Computed work function and density of states near the Fermi level for films that contain silicon

Using CP2K at the PBE+D3(BJ) level, we obtained the work function and density of states near the Fermi level of 6 films that contain silicon, as listed below. For the geometries, we relied on an earlier relaxation with PBEsol.

| crystal | crystal structure | film | work function (eV) | DOS within 0.2 eV of the Fermi level (states/eV per atom) |
|---|---|---|---|---|
| Si2GeC(10-10) | P6_3mc | 11.8 Å | 5.194 | 0.264 |
| Si4Ge2SnC3(11-20) | P3m1 | 5.2 Å | 4.730 | 0.286 |
| Si5GeC2(11-20) | R3m | 8.2 Å | 4.650 | 0.153 |
| Si2Ge4Sn3C(100) | Imm2 | 8.0 Å | 4.313 | 0.398 |
| NaAlSi(100) | P4/nmm | 16.4 Å | 3.559 | 0.088 |
| BaSi2(11-20) | P6/mmm | 12.3 Å | 3.088 | 0.312 |

In the present data, density of states near the Fermi level and work function vary largely independently of each other. Si2GeC(10-10) shows the largest work function in the set, 5.194 eV, and BaSi2(11-20) the smallest, 3.088 eV.